Films that contain indium: minimum direct gap, electron affinity and ionisation energy

The table below lists minimum direct gap, electron affinity and ionisation energy for 6 films that contain indium. These are calculated values, obtained with r2SCAN+rVV10 using VASP. The atomic positions and cell shapes were taken from a prior LDA relaxation.

| crystal | crystal structure | film | minimum direct gap (eV) | electron affinity (eV) | ionisation energy (eV) |
|---|---|---|---|---|---|
| InTlSe2(101) | I4/mcm | 7.6 Å | 1.8 | 3.55 | 5.023 |
| InAs(110) | zinc blende | 10.7 Å | 1.0 | 4.07 | 5.102 |
| In2SbP(110) | – | 9 Å, P at the surface | 0.8 | 4.27 | 5.063 |
| InBP2(11-20) | R3m | 7.2 Å | 0.9 | 4.44 | 5.175 |
| In2SbAs(110) | – | 9 Å, As at the surface | 0.9 | 4.02 | 4.950 |
| InSb(110) | – | 9 Å, Sb at the surface | 1.2 | 3.84 | 4.774 |

Crystals with a larger electron affinity tend to have a smaller minimum direct gap, though this is a tendency rather than a strict rule. An example that does not fit is InAs(110) against In2SbAs(110): 4.07 eV against 4.02 eV in electron affinity, but 1.0 eV against 0.9 eV in minimum direct gap, so the minimum direct gap of InAs(110) is larger. Looking at the electron affinity, the range runs from 3.55 eV for InTlSe2(101) up to 4.44 eV for InBP2(11-20).